This table covers 15 crystals of three elements. Its columns give the formation energy and elastic constant C12. The numbers come from PET-OMat-S calculations run in UPET 0.3.1.

| crystal | structure | formation energy (eV/atom) | C12 (GPa) |
|---|---|---|---|
| MnFeNi2 | P4/mmm | -0.031 | -12.98 |
| NaCdSb | P4/nmm | -0.300 | 15.01 |
| Li4NCl | R-3m | -0.954 | 24.26 |
| BaAg2Se2 | I4/mmm | -0.862 | 25.24 |
| CdSnSb2 | R3m | 0.005 | 36.23 |
| Cd2BiCl | R-3m | -0.285 | 39.09 |
| GaAlP2 | P3m1 | -0.520 | 54.16 |
| FeCo2Pd | P4mm | 0.014 | 69.53 |
| ScInCu2 | Heusler | -0.325 | 80.01 |
| CoNi2Pd | P4/mmm | 0.017 | 84.39 |
| FeNiSb | half-Heusler | 0.021 | 97.02 |
| ThIn4C4 | I4/m | 0.731 | 108.16 |
| TiNbCo4 | R-3m | -0.234 | 124.62 |
| CoNiCu2 | I-4m2 | 0.116 | 151.76 |
| GeSnC3 | R3m | 0.973 | 170.40 |

There is a tendency in the table. Crystals with a higher formation energy generally show a higher elastic constant C12. It holds for most crystals, but not necessarily for all. Not every crystal follows this trend. Compare MnFeNi2 with GaAlP2. MnFeNi2 has the higher formation energy of the two, -0.031 eV/atom against -0.520 eV/atom. Yet its elastic constant C12 is lower, -12.98 GPa against 54.16 GPa. The formation energy is highest for GeSnC3. Its value is 0.973 eV/atom. The formation energy is lowest for Li4NCl. Its value is -0.954 eV/atom.